### Crystals that contain platinum: mean nearest-neighbour distance, net spin moment per atom and density

The mean nearest-neighbour distance, net spin moment per atom and density below are computed values. We got them with PBEsol in the unnamed plane-wave code, for 8 crystals that contain platinum.

```json
[
  {"crystal": "Fe2Ni5Pt", "structure": "P4/mmm", "mean nearest-neighbour distance (Å)": 2.4830, "net moment per atom (μB)": 1.2, "density (g/cm³)": 11.0},
  {"crystal": "FeNi4Pt3", "structure": "I4/mmm", "mean nearest-neighbour distance (Å)": 2.5840, "net moment per atom (μB)": 0.8, "density (g/cm³)": 14.6},
  {"crystal": "EuAl3Pt", "structure": "I4mm", "mean nearest-neighbour distance (Å)": 2.6053, "net moment per atom (μB)": 1.4, "density (g/cm³)": 7.2},
  {"crystal": "EuGa3Pt", "structure": "I4mm", "mean nearest-neighbour distance (Å)": 2.6124, "net moment per atom (μB)": 1.4, "density (g/cm³)": 9.6},
  {"crystal": "EuAl2GaPt", "structure": "I4mm", "mean nearest-neighbour distance (Å)": 2.6156, "net moment per atom (μB)": 1.4, "density (g/cm³)": 8.1},
  {"crystal": "NiPt4", "structure": "R-3m", "mean nearest-neighbour distance (Å)": 2.6320, "net moment per atom (μB)": 0.3, "density (g/cm³)": 19.5},
  {"crystal": "SmGa3Pt", "structure": "I-4m2", "mean nearest-neighbour distance (Å)": 2.6426, "net moment per atom (μB)": 1.2, "density (g/cm³)": 9.9},
  {"crystal": "FeCoPt6", "structure": "I4/mmm", "mean nearest-neighbour distance (Å)": 2.7135, "net moment per atom (μB)": 0.0, "density (g/cm³)": 18.8}
]
```

Average the net spin moment per atom over the 3 crystals that contain europium. You get 1.4 μB. Over the rest, 0.7 μB. Now compare the net spin moment per atom with the density. A larger net spin moment per atom mostly comes with a lower density. The trend isn't perfect. Compare NiPt4 with FeCoPt6. Net spin moment per atom: 0.3 μB and 0.0 μB. Density: 19.5 g/cm³ and 18.8 g/cm³. So NiPt4 has the larger net spin moment per atom, but its density is higher.